Calculated density and volume per atom for crystals of space group Fmmm

Calculated values of density and volume per atom for 10 crystals of space group Fmmm follow. Method: PBE, program: VASP 6.6.1. The mean atomic mass is derived from the composition alone, not from the calculations.

\begin{tabular}{lrrr}
\hline
crystal & mean atomic mass (u) & density (g/cm³) & volume per atom (Å³) \\
\hline
Ir & 192 & 20.8 & 15.4 \\
Ga2P & 57 & 4.4 & 21.7 \\
Ca3Si2N & 32 & 1.8 & 29.3 \\
GeSn2 & 103 & 6.8 & 25.1 \\
Na & 23 & 1.0 & 38.7 \\
Ga & 70 & 5.8 & 20.1 \\
Al3Si2B & 25 & 2.2 & 18.8 \\
MoBr3 & 84 & 6.6 & 21.1 \\
Mg3SeS2 & 36 & 2.1 & 28.5 \\
WC & 98 & 10.1 & 16.1 \\
\hline
\end{tabular}

As a rule, the entries with larger volumes per atom show lower densities. Compare GeSn2 with Al3Si2B: volume per atom 25.1 Å³ and 18.8 Å³, density 6.8 g/cm³ and 2.2 g/cm³. Here the larger volume per atom comes with the higher density. The higher density of GeSn2 comes from the mass of its atoms alone. Its mean atomic mass is 103 u, compared with 25 u for Al3Si2B, and this more than makes up for its larger volume per atom.